Below are 10 crystals of space group Cmmm. The formation energy and volume per atom shown for them are PBEsol results from VASP 6.6.1. One column is different. The mean atomic mass comes from the formula, not from the calculations.

| crystal | formation energy (eV/atom) | volume per atom (Å³) | mean atomic mass (u) |
|---|---|---|---|
| ZrTiO4 | -3.280 | 11.534 | 34 |
| SrMn2O3 | -1.864 | 13.048 | 41 |
| Ti3MoN4 | -1.573 | 9.428 | 37 |
| RhIr3O8 | -0.917 | 10.525 | 67 |
| TiRuS4 | -0.735 | 17.942 | 46 |
| CdSn2Pb3Te6 | -0.316 | 31.619 | 145 |
| YNi4Cu | -0.304 | 13.243 | 65 |
| CoPb3S4 | -0.279 | 22.046 | 101 |
| Fe2CoSn3 | -0.084 | 16.785 | 88 |
| FeW | 0.136 | 13.358 | 120 |

In the table, CdSn2Pb3Te6 has the largest volume per atom. That value is 31.619 Å³. At the other end sits Ti3MoN4, with 9.428 Å³. Put the mean atomic mass next to the volume per atom. Where the mean atomic mass is higher, the volume per atom is mostly larger as well.

Not every pair follows this. For RhIr3O8, the mean atomic mass is 67 u, above the 41 u of SrMn2O3. But the volume per atom of RhIr3O8 is 10.525 Å³, which is smaller than the 13.048 Å³ of SrMn2O3. Now split the table. 3 crystals contain oxygen. Their mean volume per atom is 11.702 Å³. The others average 17.774 Å³.